**Table of minimum direct gap, ionisation energy, electron affinity and surface energy for films with (100) faces**

This exercise uses calculated data for 9 films with (100) faces. The table gives minimum direct gap, ionisation energy, electron affinity and surface energy, obtained with PBEsol in GPAW with local orbitals.

| crystal | crystal structure | film | minimum direct gap (eV) | ionisation energy (eV) | electron affinity (eV) | surface energy (J/m²) |
|---|---|---|---|---|---|---|
| ZnO(100) | P4_2/mnm | 11.0 Å | 1.0 | 5.795 | 4.826 | 0.8 |
| HfO2(100) | P4_2/nmc | 3.6 Å | 3.8 | 6.286 | 2.510 | 1.3 |
| In2Te5(100) | I4/m | 12.0 Å | 1.0 | 5.139 | 4.217 | 0.3 |
| In2BSb3(100) | Imm2 | 8.4 Å | 0.2 | 4.421 | 4.171 | 0.4 |
| LiSbTe2(100) | P-42_1m | 7.3 Å | 1.0 | 4.916 | 4.012 | 0.4 |
| NbCo2SbS2(100) | Pmn2_1 | 3.6 Å | 0.3 | 4.734 | 4.532 | 1.1 |
| Al3Sb2P(100) | Imm2 | 10.5 Å | 0.8 | 5.015 | 4.396 | 0.7 |
| TiO2(100) | I4_1/amd | 3.8 Å | 3.0 | 7.438 | 4.912 | 0.6 |
| LiGaS2(100) | Pna2_1 | 9.8 Å | 2.4 | 5.924 | 3.496 | 0.6 |

Of all the crystals, HfO2(100) has the largest minimum direct gap, with 3.8 eV. At the other end stands In2BSb3(100), with 0.2 eV. There is a general trend between the ionisation energy and the minimum direct gap. It is not strict, but a higher ionisation energy mostly means a larger minimum direct gap. An exception to the trend: Al3Sb2P(100) has a higher ionisation energy than LiSbTe2(100) (5.015 eV against 4.916 eV), but a smaller minimum direct gap (0.8 eV against 1.0 eV). We now average the minimum direct gap over two groups. For the 4 crystals that contain antimony, the mean is 0.6 eV. For all others it is 2.2 eV.